## Calculated mean nearest-neighbour distance, minimum optical phonon frequency and maximum zone-centre phonon frequency without LO shift of crystals that contain gallium

The table below lists the mean nearest-neighbour distance, minimum optical phonon frequency and maximum zone-centre phonon frequency without LO shift of 9 crystals that contain gallium, calculated with PBE in VASP.

```
crystal      structure  mean nearest-neighbour distance (Å)  min. optical phonon at Γ (cm⁻¹)  max. phonon at Γ, no LO shift (cm⁻¹)
La2ScGaO6       P4/mmm                                2.133                          -120.73                                714.31
AlGaIn2N4           Cm                                1.989                            92.08                                666.39
GaSbN2             R3m                                2.030                            59.33                                633.47
GaAlN2          P4/mmm                                2.088                           215.47                                625.54
GaIn3N4             Pm                                2.075                            85.76                                584.19
Mn3GaN           Pm-3m                                2.043                           179.58                                573.34
Al3Ga2InSb6       P31m                                2.705                            40.53                                301.41
Mn3Ga            Pm-3n                                2.326                           119.69                                299.82
TaGa3           I4/mmm                                2.709                            81.09                                214.52
```

In most cases, the crystal with the larger mean nearest-neighbour distance has the lower maximum zone-centre phonon frequency without LO shift. An example that does not fit is La2ScGaO6, whose mean nearest-neighbour distance (2.133 Å) is larger than that of Mn3GaN (2.043 Å), although its maximum zone-centre phonon frequency without LO shift (714.31 cm⁻¹) is higher than that of Mn3GaN (573.34 cm⁻¹). Of all entries, TaGa3 has the largest mean nearest-neighbour distance (2.709 Å), while AlGaIn2N4 has the smallest (1.989 Å). In the phonon table, negative frequencies are how the code reports imaginary frequencies. An imaginary frequency means the structure is not stable in this form.